Crystals of two elements: Fermi velocities

I calculated the Fermi velocities of 18 crystals of two elements with LDA, using Elk, and collected the results in the table below. The geometries were relaxed with PBE+D3(BJ) in a separate step before I ran these calculations. Note on the mean atomic mass: it is derived from the formula, not from the calculations.

```
crystal,mean Fermi velocity (×10⁵ m/s),mean atomic mass (u)
BP (WC type),15.089,21
Ca2P (R-3m),2.671,37
TiS2 (CdI2 type),3.566,37
FeS (P4/nmm),3.057,44
CuCl2 (P4/mmm),4.129,45
NbS2 (CdI2 type),4.887,52
ZnSe (rock salt),5.176,72
CdS (WC type),3.920,72
CuBr2 (P4/mmm),4.579,74
WP2 (I4/mmm),6.774,82
MoAs2 (I4/mmm),5.569,82
MoSe2 (CdI2 type),3.827,85
CuI (rock salt),4.057,95
InSe (zinc blende),4.818,97
VTe2 (CdI2 type),2.880,102
CuI2 (P4/mmm),5.616,106
InTe (rock salt),10.079,121
BiTe (P6_3/mmc),4.494,168
```

I find the highest Fermi velocity for BP (15.089 ×10⁵ m/s) and the lowest Fermi velocity for Ca2P (2.671 ×10⁵ m/s). I could not find a clear link between the mean atomic mass and the Fermi velocity in these data. Of the crystals in the table, 3 contain phosphorus. Their mean Fermi velocity is 8.178 ×10⁵ m/s, while the others average 4.710 ×10⁵ m/s. Replacing one element by the next one down its group raises the Fermi velocity each time: CuCl2 4.129 ×10⁵ m/s, CuBr2 4.579 ×10⁵ m/s, CuI2 5.616 ×10⁵ m/s.